Crystals of space group R-3: density, band gap and volume per atom

Below are the density, band gap and volume per atom of 10 crystals of space group R-3. All values were calculated with PBE using SIESTA.

| crystal | density (g/cm³) | band gap (eV) | volume per atom (Å³) |
|---|---|---|---|
| AlGaF6 | 3.78 | 5.59 | 11.561 |
| LiTaF6 | 4.29 | 6.27 | 14.597 |
| TiZnO3 | 5.02 | 3.14 | 10.661 |
| ScInO3 | 5.43 | 2.91 | 12.708 |
| MnSnO3 | 5.84 | 0.00 | 12.598 |
| PdPtF6 | 6.27 | 0.00 | 13.761 |
| LiBiO3 | 6.58 | 0.77 | 13.316 |
| Zr3CN | 6.60 | 0.00 | 15.072 |
| Ba2TaSbO6 | 7.04 | 1.96 | 15.891 |
| Zr3Hf3C2N2 | 9.68 | 0.00 | 14.766 |

On the whole, the density follows the volume per atom upward, although some crystals may not fit the trend. LiTaF6 and MnSnO3 go against this. The volume per atom of LiTaF6 is larger (14.597 Å³ versus 12.598 Å³), but its density, 4.29 g/cm³, is lower than the 5.84 g/cm³ of MnSnO3. The density follows directly from two numbers: the mean atomic mass in u and the volume per atom in Å³. Their ratio, times 1.6605, is the density in g/cm³. LiTaF6 and Zr3Hf3C2N2 have almost the same volume per atom (14.597 Å³ and 14.766 Å³), but their density differs clearly, 4.29 g/cm³ against 9.68 g/cm³. The volume per atom is largest for Ba2TaSbO6 and smallest for TiZnO3, with values of 15.891 Å³ and 10.661 Å³.